**Crystals that contain ruthenium: calculated density and mean nearest-neighbour distance**

For 16 crystals that contain ruthenium, the density and mean nearest-neighbour distance were calculated with GFN1-xTB using tblite, and the results are given below. Mean atomic masses are taken from the formulas, while all other values are calculated.

| crystal | density (g/cm³) | mean atomic mass (u) | mean nearest-neighbour distance (Å) |
|---|---|---|---|
| TiRu3O8 (Immm) | 6.465 | 40 | 1.8686 |
| TiRu3O8 (C2/m) | 6.513 | 40 | 1.8745 |
| Ru3PbO8 (C2/m) | 7.479 | 53 | 1.9253 |
| NbRu3O8 (Cmmm) | 6.785 | 44 | 1.9449 |
| RuO2 (I4_1/amd) | 6.046 | 44 | 1.9754 |
| Ru2O3 (C2/c) | 7.492 | 50 | 2.0182 |
| CoRu7 (P4/mmm) | 11.753 | 96 | 2.6553 |
| NiRu11 (Pmm2) | 11.606 | 98 | 2.6559 |
| NiRu11 (P-6m2) | 11.566 | 98 | 2.6664 |
| AlRu7 (Fm-3m) | 11.349 | 92 | 2.6683 |
| RhRu11 (Pmm2) | 11.932 | 101 | 2.6702 |
| RhRu11 (Amm2) | 11.935 | 101 | 2.6755 |
| Ru11Mo (R32) | 11.528 | 101 | 2.6810 |
| IrRu6 (P-3m1) | 13.314 | 114 | 2.6830 |
| Ru11Mo (Pmm2) | 11.543 | 101 | 2.6856 |
| Ru9Mo (P-6m2) | 11.478 | 101 | 2.6886 |

In this table, mean atomic mass and density tend to rise together. Against this tendency, Ru9Mo combines a higher mean atomic mass than CoRu7 (101 u against 96 u) with a density that is lower (11.478 g/cm³ against 11.753 g/cm³). Likewise, Ru11Mo (R32) has a higher mean atomic mass than NiRu11 (Pmm2), with 101 u against 98 u, and yet the density of Ru11Mo (R32), at 11.528 g/cm³, is lower than the value of 11.606 g/cm³ for NiRu11 (Pmm2). To obtain density in g/cm³, divide the mean atomic mass in u by the volume per atom in Å³ and multiply by 1.6605.